# Results for crystals of space group R3m that contain phosphorus: Fermi velocity and density of states near the Fermi level

Listed below are 8 crystals of space group R3m that contain phosphorus together with their Fermi velocity and density of states near the Fermi level, as obtained from calculations with PBEsol in VASP 6.6.1.

```
crystal	mean Fermi velocity (×10⁵ m/s)	DOS within 0.2 eV of the Fermi level (states/eV per atom)
CdGeP2	3.75	0.260
AlGaPN	5.42	0.155
MgRuP2	3.54	0.818
CdSiSbP	3.85	0.575
MgGeAsP	3.32	0.354
CdSnAsP	3.77	0.236
TaPC2	2.59	0.729
CdSiP2	3.70	0.280
```

The density of states near the Fermi level ranges from 0.155 states/eV per atom for AlGaPN to 0.818 states/eV per atom for MgRuP2. The data suggest an inverse link between density of states near the Fermi level and Fermi velocity, in the sense that a lower Fermi velocity is mostly found together with a higher density of states near the Fermi level. Against this tendency, CdSiSbP has a higher density of states near the Fermi level than CdGeP2 (0.575 states/eV per atom and 0.260 states/eV per atom) but a higher Fermi velocity (3.85 ×10⁵ m/s and 3.75 ×10⁵ m/s).